For 14 crystals that contain nitrogen, elastic constant C12 and elastic constant C11 were calculated with PW91 in SIESTA 5.4.2 and are tabulated below.

```
crystal          C12 (GPa)  C11 (GPa)
K10IN3 (P-6m2)       12.63       22.5
Al3As2N (I-4m2)      44.52      166.9
Al3P2N (I-4m2)       45.80      189.8
YGaN2 (P-4m2)        61.30      201.8
LaN (rock salt)      79.08      209.6
MgGeN2 (P3m1)        86.95      219.5
MgSiN2 (I-42d)       89.29      299.5
Y2InN3 (P-3m1)       92.92      300.3
MgZn2N2 (P-3m1)      95.35      235.3
Sc2InN3 (P-3m1)     100.89      370.6
Sc2AlN3 (P-3m1)     110.86      420.1
HfN (rock salt)     119.33      582.9
TiN (rock salt)     126.98      580.1
WN (WC type)        194.05      640.5
```

The elastic constant C12 spans from 12.63 GPa for K10IN3 to 194.05 GPa for WN. Crystals whose elastic constant C12 is higher tend to have a higher elastic constant C11 as well. Compared with MgSiN2, MgZn2N2 has a higher elastic constant C12 (95.35 GPa, 89.29 GPa) and still a lower elastic constant C11 (235.3 GPa, 299.5 GPa).